Distance to the site's neighbours, change in volume per atom and density of states near the Fermi level of point defects in crystals that contain nitrogen

All values in the following table come from PBEsol calculations in VASP 6.6.1 and give the distance to the site's neighbours, change in volume per atom and density of states near the Fermi level of 11 point defects in crystals that contain nitrogen.

| crystal | crystal structure | defect | mean distance to neighbours (Å) | change in volume (%) | DOS within 0.4 eV of the Fermi level (states/eV per atom) |
|---|---|---|---|---|---|
| TiMoN | I4_1md | 25% Bi | 2.613 | 11.9 | 0.672 |
| Ti5NbC3N3 | Cm | 11.1% Se | 2.401 | 4.4 | 0.348 |
| TiN | I4/mmm | S-doped, −0.75% biaxial strain in the (001) plane, cell of 32 atoms | 2.280 | 1.7 | 0.395 |
| Ti3Nb2CN4 | C2/m | 11.1% Hf | 2.185 | 1.4 | 0.390 |
| Ta5NbN6 | P-62m | 16.7% C | 2.138 | 1.0 | 0.123 |
| Hf2TiCN2 | P3m1 | F-doped, cell of 24 atoms | 2.357 | 0.7 | 0.334 |
| ScN | rock salt | 12.5% Zr | 2.231 | 0.5 | 0.098 |
| Zr3HfN4 | C2/m | 6.25% C | 2.262 | 0.5 | 0.323 |
| Hf2CN | R-3m | 7.14% Ti | 2.242 | -1.1 | 0.233 |
| Zr2HfN3 | P-6m2 | 25% W | 2.196 | -1.2 | 0.302 |
| TaNbN2 | P-6m2 | 25% V | 2.147 | -2.3 | 0.217 |

- Looking at the change in volume per atom, the values span from -2.3 % for TaNbN2 with 25% V to 11.9 % for TiMoN with 25% Bi.
- Crystals with a higher density of states near the Fermi level mostly have a larger change in volume per atom as well, although the trend is not strict.
- The tendency does not hold for Zr2HfN3 with 25% W and Ta5NbN6 with 16.7% C. Although the density of states near the Fermi level of Zr2HfN3 with 25% W is higher (0.302 states/eV per atom against 0.123 states/eV per atom), its change in volume per atom is smaller than that of Ta5NbN6 with 16.7% C (-1.2 % against 1.0 %).
- For the 5 crystals that contain titanium, the change in volume per atom averages 4.0 %, whereas the other crystals come to -0.4 % on average.